Table of films with (11-20) faces with minimum direct gap, ionisation energy and electron affinity

For 8 films with (11-20) faces I ran PBEsol calculations in GPAW 26.7.0. The table gives the resulting minimum direct gap, ionisation energy and electron affinity.

<table>
<tr><th>crystal</th><th>crystal structure</th><th>film</th><th>minimum direct gap (eV)</th><th>ionisation energy (eV)</th><th>electron affinity (eV)</th></tr>
<tr><td>CsLuS2(11-20)</td><td>P6_3/mmc</td><td>5.9 Å</td><td>1.85</td><td>3.844</td><td>2.0</td></tr>
<tr><td>SiGeSn2(11-20)</td><td>P3m1</td><td>4.2 Å, H-capped</td><td>2.55</td><td>5.328</td><td>3.1</td></tr>
<tr><td>ZrZnO3(11-20)</td><td>R3c</td><td>10.6 Å</td><td>3.09</td><td>6.768</td><td>3.7</td></tr>
<tr><td>CuH(11-20)</td><td>wurtzite</td><td>8.5 Å</td><td>0.92</td><td>4.562</td><td>3.8</td></tr>
<tr><td>Ca6Zn4S5F10(11-20)</td><td>–</td><td>10 Å, Zn at the surface</td><td>2.54</td><td>6.483</td><td>4.0</td></tr>
<tr><td>InTlS2(11-20)</td><td>R-3m</td><td>3.8 Å</td><td>1.72</td><td>5.827</td><td>4.2</td></tr>
<tr><td>In2CO(11-20)</td><td>P-6m2</td><td>3.9 Å</td><td>1.04</td><td>4.839</td><td>4.6</td></tr>
<tr><td>KBrF6(11-20)</td><td>R-3</td><td>11.3 Å</td><td>3.74</td><td>8.486</td><td>4.8</td></tr>
</table>

Of all entries, KBrF6(11-20) has the largest minimum direct gap (3.74 eV) and CuH(11-20) the smallest (0.92 eV). Where the minimum direct gap is larger, the ionisation energy is mostly higher as well. Compare CsLuS2(11-20) and In2CO(11-20). The minimum direct gap of CsLuS2(11-20) is larger (1.85 eV against 1.04 eV), but its ionisation energy, 3.844 eV, is lower than that of In2CO(11-20), 4.839 eV.